## Computed band gap, density and volume per atom across crystals of space group I-42d

Calculated with r2SCAN+D3(BJ)-ATM in the unnamed plane-wave code, the band gap, density and volume per atom of 8 crystals of space group I-42d are collected in the table below.

```
crystal,band gap (eV),density (g/cm³),volume per atom (Å³)
GaAuSe2,0.000,7.3,24.3
InAuTe2,0.000,7.1,32.9
AgInTe2,0.583,5.9,33.6
GaAgSe2,0.876,5.7,24.6
GaCuSe2,0.622,5.6,21.5
MgCdSe2,2.167,4.5,27.2
CO2,8.600,3.2,7.5
MgSiP2,1.579,2.3,20.6
```

Where the band gap is larger, the density is usually lower. The tendency fails for GaAgSe2 and GaCuSe2. Although GaAgSe2 has the larger band gap, 0.876 eV against 0.622 eV, its density of 5.7 g/cm³ is higher than the 5.6 g/cm³ of GaCuSe2. Down the group, the band gap goes up and down: GaCuSe2 0.622 eV, GaAgSe2 0.876 eV, GaAuSe2 0.000 eV.